Crystals of the CsCl type compared by volume per atom, elastic constant C12, elastic constant C11 and maximum zone-centre phonon frequency without LO shift

The table below lists the volume per atom, elastic constant C12, elastic constant C11 and maximum zone-centre phonon frequency without LO shift of 15 crystals of the CsCl type, all calculated with PET-OMAD-S in UPET.

| crystal | volume per atom (Å³) | C12 (GPa) | C11 (GPa) | max. phonon at Γ, no LO shift (cm⁻¹) |
|---|---|---|---|---|
| AlPt | 14.3 | 193.54 | 167.69 | 225.66 |
| BeNi | 8.6 | 148.71 | 236.61 | 494.86 |
| AlNi | 11.7 | 139.63 | 187.65 | 297.24 |
| AlPd | 14.1 | 134.90 | 190.70 | 236.37 |
| ZrOs | 17.1 | 134.11 | 348.67 | 177.44 |
| ZrZn | 17.8 | 102.63 | 127.38 | 178.61 |
| YRh | 19.3 | 94.35 | 142.44 | 148.14 |
| YTl | 26.0 | 58.41 | 55.06 | 102.97 |
| YAg | 23.0 | 55.19 | 92.88 | 126.25 |
| YZn | 21.8 | 47.38 | 83.12 | 148.42 |
| LiAg | 15.0 | 46.01 | 51.88 | 338.36 |
| LaMg | 30.0 | 33.81 | 32.82 | 191.47 |
| CaCd | 26.7 | 29.07 | 50.42 | 150.73 |
| LiPb | 21.6 | 25.38 | 50.46 | 248.58 |
| CsAu | 36.0 | 11.18 | 23.45 | 59.83 |

Of all the crystals in the table, CsAu has the largest volume per atom, at 36.0 Å³, and BeNi has the smallest, at 8.6 Å³. The elastic constant C11 and the volume per atom are broadly linked in an inverse way, in that crystals with a higher elastic constant C11 mostly show a smaller volume per atom.

Compare ZrOs and AlNi: the elastic constant C11 is higher for ZrOs (348.67 GPa, against 187.65 GPa), while the volume per atom is larger (17.1 Å³, against 11.7 Å³). A further exception appears with YRh and LiAg. The elastic constant C11 of YRh is higher, at 142.44 GPa compared with 51.88 GPa for LiAg, but its volume per atom, 19.3 Å³, is larger than that of LiAg, which is 15.0 Å³. If we separate the 3 crystals that contain aluminium from the rest, the mean volume per atom comes to 13.4 Å³ for that group and 21.9 Å³ for the others. In the series AlNi 11.7 Å³, AlPd 14.1 Å³, AlPt 14.3 Å³, only one element changes, moving down a group of the periodic table, and the volume per atom rises at every step.